The table lists the c-axis product of resistivity and mean free path, c-axis Drude plasma energy and density of 8 crystals with the hcp structure. All values were calculated with PBE in VASP.

| crystal | c-axis product of resistivity and mean free path (×10⁻¹⁶ Ω m²) | c-axis Drude plasma energy (eV) | density (g/cm³) |
|---|---|---|---|
| Y | 6.382 | 5.01 | 4.5 |
| La | 7.346 | 5.25 | 6.1 |
| Na | 14.073 | 6.00 | 1.0 |
| Co | 4.774 | 6.73 | 9.0 |
| Tl | 9.078 | 8.08 | 10.8 |
| Pb | 8.213 | 8.66 | 10.8 |
| Tc | 3.887 | 9.14 | 11.3 |
| Sn | 6.696 | 10.11 | 7.1 |

Tc has the highest density in the table, 11.3 g/cm³. The lowest density belongs to Na, at 1.0 g/cm³. Where the c-axis Drude plasma energy is higher, the density is mostly higher too. Sn and Tl go against this. Although Sn has the higher c-axis Drude plasma energy of the two (10.11 eV and 8.08 eV), its density of 7.1 g/cm³ is lower than the 10.8 g/cm³ of Tl.